The following table contains calculated values of the shear modulus, maximum zone-centre phonon frequency without LO shift, linear thermal expansion coefficient at 300 K and elastic constant C12 for 8 crystals of space group I4/mmm that contain phosphorus. The calculations were performed in UPET 0.3.1 with PET-OMAD-S.

<table>
<tr><th>crystal</th><th>shear modulus (GPa)</th><th>max. phonon at Γ, no LO shift (cm⁻¹)</th><th>linear thermal expansion at 300 K (×10⁻⁶/K)</th><th>C12 (GPa)</th></tr>
<tr><td>LaRu2P2</td><td>64.7</td><td>378</td><td>13.07</td><td>115</td></tr>
<tr><td>CaRh2P2</td><td>76.2</td><td>439</td><td>11.40</td><td>94</td></tr>
<tr><td>SrPd2P2</td><td>53.5</td><td>378</td><td>14.67</td><td>68</td></tr>
<tr><td>CaPd2P2</td><td>51.7</td><td>451</td><td>14.12</td><td>63</td></tr>
<tr><td>YRu2P2</td><td>102.2</td><td>450</td><td>9.46</td><td>132</td></tr>
<tr><td>BaZn2P2</td><td>34.0</td><td>291</td><td>17.83</td><td>25</td></tr>
<tr><td>LiNi2P2</td><td>42.1</td><td>482</td><td>13.12</td><td>62</td></tr>
<tr><td>BaPd2P2</td><td>44.2</td><td>288</td><td>17.11</td><td>80</td></tr>
</table>

The highest shear modulus in the table belongs to YRu2P2 (102.2 GPa). The lowest belongs to BaZn2P2 (34.0 GPa). A tendency is apparent: where the shear modulus is higher, the elastic constant C12 is usually higher as well.

One exception is CaRh2P2, compared with LaRu2P2. Although the shear modulus of CaRh2P2 is higher (76.2 GPa against 64.7 GPa), its elastic constant C12 (94 GPa) is lower than that of LaRu2P2 (115 GPa). No monotonic trend in shear modulus is seen down the group in the series CaPd2P2 51.7 GPa, SrPd2P2 53.5 GPa, BaPd2P2 44.2 GPa.